We calculated the work function and net spin moment per atom of 7 films that contain nickel with PBEsol, using GPAW. The results are given in the table.

\begin{tabular}{lrrrr}
\hline
crystal & crystal structure & film & work function (eV) & net moment per atom (μB) \\
\hline
FeNi(001) & Pmma & 8.6 Å & 4.630 & 1.672 \\
Tl2NiSnTe4(100) & I-42m & 8.4 Å & 4.733 & 0.208 \\
NiCu(10-10) & R-3m & 3.6 Å & 4.954 & 0.264 \\
Al6Co5Ni4Cu5(110) & – & 10 Å, Ni at the surface & 4.956 & 0.261 \\
Ni2Cu2Rh(001) & – & 12 Å, Rh at the surface & 5.073 & 0.225 \\
FeNi5(110) & Pmmm & 8.0 Å & 5.173 & 0.990 \\
NiPt(110) & P4/mmm & 5.7 Å & 5.419 & 0.536 \\
\hline
\end{tabular}

The net spin moment per atom and the work function show no clear relation in this table. Averaged over the 3 crystals that contain copper, the net spin moment per atom is 0.250 μB. The other crystals average 0.852 μB. Of all entries, FeNi(001) has the largest net spin moment per atom (1.672 μB). Tl2NiSnTe4(100) has the smallest (0.208 μB).